### Results for crystals of the Cu3Au type: densities of states near the Fermi level

For 7 crystals of the Cu3Au type, we calculated the densities of states near the Fermi level with r2SCAN, using VASP. The results are collected in the table. The crystal structures were relaxed beforehand with PBEsol, a different method from the one used for these calculations. The mean atomic mass follows from the formula of each crystal, so it is not a calculated result.

```
crystal	mean atomic mass (u)	DOS within 0.2 eV of the Fermi level (states/eV per atom)
HfAl3	64.86	0.4
NiCu3	62.33	0.5
Ce3In	133.80	1.7
Ni3Pt	92.79	1.2
CoCu3	62.39	0.4
Ce3Tl	156.19	1.7
Ce3Ga	122.52	1.8
```

Among the crystals in the table, 3 contain cerium. Their mean density of states near the Fermi level is 1.7 states/eV per atom, compared with 0.6 states/eV per atom for all others. On the whole, the mean atomic mass rises with the density of states near the Fermi level: where the density of states near the Fermi level is higher, the mean atomic mass is mostly higher too. Not every pair fits. Take NiCu3 (density of states near the Fermi level 0.5 states/eV per atom, mean atomic mass 62.33 u) and HfAl3 (density of states near the Fermi level 0.4 states/eV per atom, mean atomic mass 64.86 u): NiCu3 has the higher density of states near the Fermi level, yet its mean atomic mass is lower.